### Crystals of space group Cmmm that contain oxygen: calculated band gaps

I calculated the band gaps of 14 crystals of space group Cmmm that contain oxygen with PBEsol in FLEUR and list the results in the table below. Before these calculations, I relaxed the crystal structures with a different method, r2SCAN. The column of mean atomic masses reflects only the composition given by each formula, not the calculations.

```
crystal       mean atomic mass (u)  band gap (eV)
Pd2PbO3                         78            0.0
Ti4C3O                          30            0.0
ZrHf3O8                         63            3.4
InWO4                           60            0.0
Ba2SrHfTi2O9                    52            2.1
ScAsO4                          31            0.9
VFeO4                           28            0.0
ZrHf2TiO8                       52            2.6
SiGeSn2O8                       39            1.5
ScNbO4                          34            2.1
Si2SnPbO8                       43            1.0
LaNbO4                          49            2.0
SrCaZr2O6                       41            3.2
ZrHf2VO8                        52            0.0
```

I find a mean band gap of 2.3 eV for the 4 crystals that contain zirconium, and of 1.0 eV for all others. In these data, knowing the band gap of a crystal says little about its mean atomic mass.

Whether all of these crystals can actually be made is not addressed by the calculations, and some of them exist only on paper.